For 12 films that contain oxygen, the ionisation energy, electron affinity and band gap were calculated with r2SCAN. The calculations were run in the unnamed code, and the results are collected in the table. The calculations were done on structures that had previously been relaxed with PBEsol.

```
crystal          crystal structure    film  ionisation energy (eV)  electron affinity (eV)  band gap (eV)
NaCoO2(11-20)                 R-3m   5.8 Å                    3.55                   3.045            0.5
Mg3ZnO4(11-20)                R-3m   7.5 Å                    4.76                   2.891            1.9
Ag2O(111)                    Pn-3m  10.9 Å                    5.06                   4.434            0.6
In2Ag3BiO6(010)               C2/m  10.2 Å                    5.18                   3.345            1.8
LaCoO3(11-20)                 R-3c  10.8 Å                    5.24                   4.933            0.3
Ba2LaTaO6(010)                C2/m   9.1 Å                    5.25                   2.643            2.6
ScZnInO4(11-20)                R3m   8.5 Å                    5.57                   3.174            2.4
ZrTiPb2O6(010)                Amm2  12.0 Å                    5.68                   2.843            2.8
MgZnO2(11-20)                 P3m1   4.9 Å                    5.78                   3.179            2.6
HfSiO4(100)                 Pmn2_1   8.9 Å                    5.99                   2.236            3.7
CdTiO3(10-11)                  R-3  13.0 Å                    6.43                   3.136            3.3
SnO2(001)                   rutile   6.4 Å                    7.28                   5.867            1.4
```

For HfSiO4(100), a band gap of 3.7 eV is calculated, which is the largest in the table. The smallest band gap is that of LaCoO3(11-20), 0.3 eV. When the crystals are compared by band gap, those with the larger values are mostly found to have a smaller electron affinity. An exception is found for In2Ag3BiO6(010) and NaCoO2(11-20): the band gap of In2Ag3BiO6(010) is larger (1.8 eV against 0.5 eV), yet its electron affinity is larger (3.345 eV against 3.045 eV).